For 8 crystals that contain beryllium, the table gives the band gaps obtained from r2SCAN+rVV10 calculations in VASP 6.6.1. All calculations start from structures previously relaxed with r2SCAN. From the formula alone follows the mean atomic mass, which is therefore not a calculated quantity.

```
crystal,structure,mean atomic mass (u),band gap (eV)
MgBeHgS3,P3m1,55,1.6
BeF2,P3_121,16,9.3
BeO,P4_2/mnm,13,8.0
ZnBeS2,Pmc2_1,35,3.7
BeCu2S2,I4/mmm,40,0.0
ZnBeSe2,Pmc2_1,58,2.9
BeSnAs2,I-42d,69,1.0
BeSiN2,Pca2_1,16,5.3
```

- The band gap and the mean atomic mass tend to move in opposite directions: crystals with a larger band gap mostly show a lower mean atomic mass.
- An exception is ZnBeSe2 against BeCu2S2: ZnBeSe2 has the larger band gap of the two (2.9 eV against 0.0 eV), yet its mean atomic mass of 58 u is higher than that of BeCu2S2 (40 u).
- Of the entries, 3 contain sulfur, and their mean band gap is 1.8 eV, compared with 5.3 eV for the remaining crystals.